Using PBEsol calculations run in VASP 6.6.1, the surface energy, work function and mean nearest-neighbour distance were determined for 11 films that contain niobium. The results are shown below.

| crystal | crystal structure | film | surface energy (J/m²) | work function (eV) | mean nearest-neighbour distance (Å) |
|---|---|---|---|---|---|
| TaNb4N5(001) | I4/m | 8.7 Å | 1.4 | 3.1 | 2.1348 |
| NbC(110) | rock salt | 7.9 Å | 3.4 | 3.9 | 2.1458 |
| TaNbC2(11-20) | P-6m2 | 7.6 Å | 2.7 | 3.9 | 2.1308 |
| ScNbSi2(100) | Pmn2_1 | 5.5 Å | 2.0 | 3.9 | 2.5031 |
| NbTe4(110) | P4/mcc | 9.2 Å | 0.2 | 4.1 | 2.8187 |
| TaNbSb2(010) | Imm2 | 5.6 Å | 1.8 | 4.2 | 2.7923 |
| NbSi2(0001) | P6_222 | 4.4 Å | 2.4 | 4.4 | 2.5423 |
| TiNbGe4(110) | F222 | 4.3 Å | 1.3 | 4.5 | 2.6016 |
| TaNbP2(010) | Imm2 | 5.0 Å | 3.0 | 4.7 | 2.4394 |
| Ta2NbN3(10-10) | P-62m | 18.0 Å | 3.5 | 4.7 | 2.0555 |
| NbS2(100) | rutile | 6.0 Å | -0.1 | 5.1 | 2.4418 |

The work function ranges from 3.1 eV for TaNb4N5(001) to 5.1 eV for NbS2(100). Neither a rising nor a falling tendency of the work function with the mean nearest-neighbour distance can be made out in these data.